Below are the calculated Young's modulus, volume per atom, longitudinal speed of sound and bulk modulus of 14 crystals of space group P-3m1. All values were obtained with PET-OMAD-S in UPET 0.3.1.

| crystal | Young's modulus (GPa) | volume per atom (Å³) | longitudinal speed of sound (km/s) | bulk modulus (GPa) |
|---|---|---|---|---|
| TaMo3N4 | 501 | 10.001 | 7.46 | 339 |
| Hf2TaC2N | 423 | 11.495 | 5.96 | 263 |
| Ti2TaC2N | 423 | 10.053 | 7.56 | 267 |
| Zr2TaC2N | 388 | 11.759 | 6.98 | 252 |
| YSc5N6 | 370 | 11.649 | 9.24 | 195 |
| ZrTiVN3 | 334 | 9.809 | 8.15 | 263 |
| Zr2TiOs3 | 252 | 16.254 | 5.01 | 214 |
| Al2InNi3 | 142 | 12.900 | 5.36 | 142 |
| MgHg2N2 | 112 | 13.884 | 3.94 | 112 |
| NiCuSb2 | 106 | 17.897 | 4.20 | 96 |
| GePb2Se3 | 65 | 25.979 | 3.33 | 52 |
| Y3ZnTl2 | 62 | 24.701 | 3.33 | 61 |
| CdPb2S3 | 62 | 23.561 | 3.57 | 62 |
| Cs3BrCl2 | 24 | 35.136 | 2.61 | 17 |

TaMo3N4 shows the highest Young's modulus, 501 GPa, while Cs3BrCl2 shows the lowest Young's modulus, 24 GPa. In most cases, a higher bulk modulus goes with a higher Young's modulus. The tendency does not hold for ZrTiVN3 and Zr2TaC2N. Although ZrTiVN3 has the higher bulk modulus, 263 GPa compared with 252 GPa, its Young's modulus of 334 GPa is lower than the 388 GPa of Zr2TaC2N. In the series Ti2TaC2N 423 GPa, Zr2TaC2N 388 GPa, Hf2TaC2N 423 GPa, one element is replaced by the next one down its group, but the Young's modulus neither rises nor falls throughout. For the 4 crystals that contain tantalum, the mean Young's modulus is 434 GPa. For the remaining crystals it is 153 GPa.